**Computed band gap and effective hole mass for crystals that contain zinc**

For 9 crystals that contain zinc, the table gives band gap and effective hole mass as calculated with RPBE in GPAW. The crystal structures were relaxed beforehand with another method, PBEsol. Unlike the other columns, the mean atomic mass comes from the formula, not from the calculations.

| crystal | mean atomic mass (u) | band gap (eV) | hole mass (mₑ) |
|---|---|---|---|
| Zn2CdHgTe2Se2 (Pm) | 107.11 | 0.390 | 0.122 |
| ZnSnP2 (I-42d) | 61.51 | 1.020 | 0.169 |
| ZnGeP2 (I-42d) | 49.99 | 1.298 | 0.201 |
| Zn3Te2Se (P3m1) | 88.39 | 0.855 | 0.218 |
| ZnSiP2 (I-42d) | 38.85 | 1.394 | 0.275 |
| Zn4TeS3 (P3m1) | 60.66 | 0.469 | 0.294 |
| ZnBeTeSe (P3m1) | 70.24 | 1.299 | 0.309 |
| ZnCo5O8 (F-43m) | 34.86 | 0.365 | 0.847 |
| ZnBe3O4 (Amm2) | 19.55 | 3.730 | 1.353 |

As a rule, a higher mean atomic mass goes with a smaller effective hole mass in this table. Compare ZnBeTeSe with ZnGeP2: ZnBeTeSe has the higher mean atomic mass, 70.24 u against 49.99 u, and still its effective hole mass (0.309 mₑ) is larger than that of ZnGeP2 (0.201 mₑ). Likewise, Zn3Te2Se has a higher mean atomic mass than ZnSnP2 (88.39 u vs. 61.51 u), and still the effective hole mass of Zn3Te2Se, 0.218 mₑ, is larger than that of ZnSnP2, 0.169 mₑ. Step by step down the group, the effective hole mass goes down: ZnSiP2 0.275 mₑ, ZnGeP2 0.201 mₑ, ZnSnP2 0.169 mₑ.